# Data set on films with (001) faces: mean nearest-neighbour distance and work function

Calculated values of mean nearest-neighbour distance and work function are given for 11 films with (001) faces. All calculations were carried out in VASP 6.6.1 at the PBEsol level.

```
crystal        crystal structure                     film  mean nearest-neighbour distance (Å)  work function (eV)
SrCaCuO3(001)                  –  12 Å, Sr at the surface                                2.079                2.06
Sc2AlN3(001)                Immm                    4.6 Å                                2.082                3.26
LaGa2Au3(001)                  –   9 Å, La at the surface                                2.655                3.66
Al(001)                        –  12 Å, Al at the surface                                2.830                4.29
Ni3SiGe2(001)                  –   9 Å, Si at the surface                                2.289                4.45
NiRuSi2(001)                P2_1                    9.1 Å                                2.354                4.45
CoSi(001)                  P2_13                    6.6 Å                                2.283                4.58
NbReW(001)                     –  13 Å, Nb at the surface                                2.694                4.77
PdSeS(001)                P2_1/c                    8.5 Å                                2.267                4.90
CoNiMoB4(001)                  –  12 Å, Ni at the surface                                1.920                5.10
CoIr(001)                      –   9 Å, Ir at the surface                                2.480                5.26
```

Within this set, the work function cannot be inferred from the mean nearest-neighbour distance in any clear way. The 3 crystals that contain cobalt have a mean work function of 4.98 eV, against 3.98 eV for the rest. The work functions range from 2.06 eV for SrCaCuO3(001) to 5.26 eV for CoIr(001).